Minimum direct gap and surface energy of films with (11-20) faces

For 13 films with (11-20) faces I computed the minimum direct gap and surface energy using PBE as implemented in Quantum ESPRESSO 7.5. The values are collected below.

| crystal | crystal structure | film | minimum direct gap (eV) | surface energy (J/m²) |
|---|---|---|---|---|
| GaInSbP(11-20) | R3m | 6.4 Å | 0.35 | 0.3 |
| MgHg4S5(11-20) | R3m | 4.2 Å | 1.49 | 0.2 |
| ZnHgS2(11-20) | R3m | 8.1 Å | 1.35 | 0.2 |
| Al2Ga2InSb5(11-20) | R3m | 6.7 Å | 0.40 | 0.5 |
| CdSiSbN(11-20) | P3m1 | 7.8 Å | 0.97 | 0.3 |
| In2SbP(11-20) | R3m | 8.9 Å | 0.84 | 0.4 |
| BaCuP(11-20) | P6_3/mmc | 4.2 Å | 0.84 | 0.6 |
| CuInS2(11-20) | P3m1 | 5.9 Å | 0.49 | 0.3 |
| AlGaAg2O4(11-20) | P-3m1 | 4.5 Å | 1.18 | 1.0 |
| Al2CS(11-20) | R-3m | 9.6 Å | 0.46 | 1.4 |
| ZnS(11-20) | wurtzite | 3.8 Å | 3.11 | 0.3 |
| AlGaInP3(11-20) | P3m1 | 8.0 Å | 1.64 | 0.7 |
| PbSb2O6(11-20) | P-31m | 8.1 Å | 2.27 | 0.9 |

Averaged over the 4 crystals that contain aluminium, the surface energy is 0.9 J/m². For the rest it is 0.4 J/m². I see no clear relation between the minimum direct gap and the surface energy in this table.